# Films with (11-20) faces: calculated ionisation energy, mean nearest-neighbour distance, electron affinity and band gap

For each of the 8 films with (11-20) faces below, the ionisation energy, mean nearest-neighbour distance, electron affinity and band gap were calculated with AM05, using SIESTA 5.4.2.

| crystal | crystal structure | film | ionisation energy (eV) | mean nearest-neighbour distance (Å) | electron affinity (eV) | band gap (eV) |
|---|---|---|---|---|---|---|
| CdSiP2(11-20) | – | 8 Å, P at the surface | 5.0 | 2.285 | 4.540 | 0.5 |
| Cd2Si2AsP3(11-20) | – | 8 Å, As at the surface | 4.9 | 2.311 | 4.435 | 0.5 |
| Cd2Si2SbP3(11-20) | – | 8 Å, Sb at the surface | 4.6 | 2.337 | 4.211 | 0.4 |
| AlP(11-20) | wurtzite | 9.6 Å | 5.6 | 2.350 | 3.836 | 1.8 |
| ZnHgS2(11-20) | R3m | 5.9 Å | 5.6 | 2.354 | 3.719 | 1.9 |
| Cd2SeS(11-20) | P3m1 | 4.2 Å | 6.0 | 2.504 | 3.528 | 2.5 |
| Ca2SbBr(11-20) | P-6m2 | 10.6 Å | 4.0 | 3.038 | 2.720 | 1.3 |
| KYS2(11-20) | R-3m | 8.1 Å | 4.4 | 2.748 | 1.954 | 2.4 |

Crystals with a larger electron affinity generally have a smaller mean nearest-neighbour distance, though not without exception. Compare Ca2SbBr(11-20) and KYS2(11-20): the electron affinity is larger for Ca2SbBr(11-20) (2.720 eV as opposed to 1.954 eV), yet the mean nearest-neighbour distance of Ca2SbBr(11-20) is larger, at 3.038 Å against 2.748 Å. The mean nearest-neighbour distance ranges from 2.285 Å for CdSiP2(11-20) to 3.038 Å for Ca2SbBr(11-20).